# Table of density, volume per atom and formation energy for crystals of space group I-42m

8 crystals of space group I-42m. Columns: density, volume per atom and formation energy. Values calculated with PET-OMat-S, run in UPET.

```
crystal	density (g/cm³)	volume per atom (Å³)	formation energy (eV/atom)
ZnGa2SnN4	6.152	12.81	-0.25
TiCdCu2S4	4.210	20.49	-0.71
Mn2Fe2Ni7Pt5	12.966	12.87	-0.22
Mo3P	9.057	14.61	-0.34
AlGa2InP4	3.797	22.14	-0.42
Zn2InCuS4	4.336	20.94	-0.65
NaAg2PS4	3.606	22.91	-0.44
Mn2GaAgSe4	4.891	25.61	-0.44
```

Where the volume per atom is larger, the density is mostly lower. Mn2GaAgSe4 vs TiCdCu2S4: the volume per atom of Mn2GaAgSe4 is larger (25.61 Å³ vs 20.49 Å³), its density higher (4.891 g/cm³ vs 4.210 g/cm³). Contrary to the trend.

Density of Mn2GaAgSe4 exceeds that of TiCdCu2S4 while its volume per atom is larger. Explanation: heavier atoms, with a mean atomic mass of 75.42 u for Mn2GaAgSe4 and 51.95 u for TiCdCu2S4. Of all entries, Mn2GaAgSe4 has the largest volume per atom and ZnGa2SnN4 the smallest (25.61 Å³ and 12.81 Å³).